## Table of crystals that contain nitrogen with their minimum direct gaps

I calculated the minimum direct gaps for 7 crystals that contain nitrogen with LDA, using GPAW 26.7.0, and put the results in the table below. For the geometries, I used structures that had already been relaxed with PBE+D3(BJ), a different method. The mean atomic mass column comes straight from the formula, not from the calculations.

| crystal | mean atomic mass (u) | minimum direct gap (eV) |
|---|---|---|
| Ti2BrN2Cl (Pmm2) | 40 | 0.518 |
| Ta2PdBr3N3 (Cm) | 83 | 0.833 |
| GaB3P2N2 (Imm2) | 24 | 1.777 |
| AlBN2 (P-3m1) | 16 | 2.090 |
| InB7N8 (Cmm2) | 19 | 2.631 |
| AlGa2B3N6 (Amm2) | 24 | 2.707 |
| LiH2N (P4_2/ncm) | 6 | 3.313 |

Going up in mean atomic mass, the minimum direct gap mostly goes down: a higher mean atomic mass tends to come with a smaller minimum direct gap. AlGa2B3N6 doesn't fit that tendency. Its mean atomic mass is higher than that of AlBN2 (24 u against 16 u), yet its minimum direct gap is larger (2.707 eV against 2.090 eV). The minimum direct gap ranges from 0.518 eV for Ti2BrN2Cl up to 3.313 eV for LiH2N.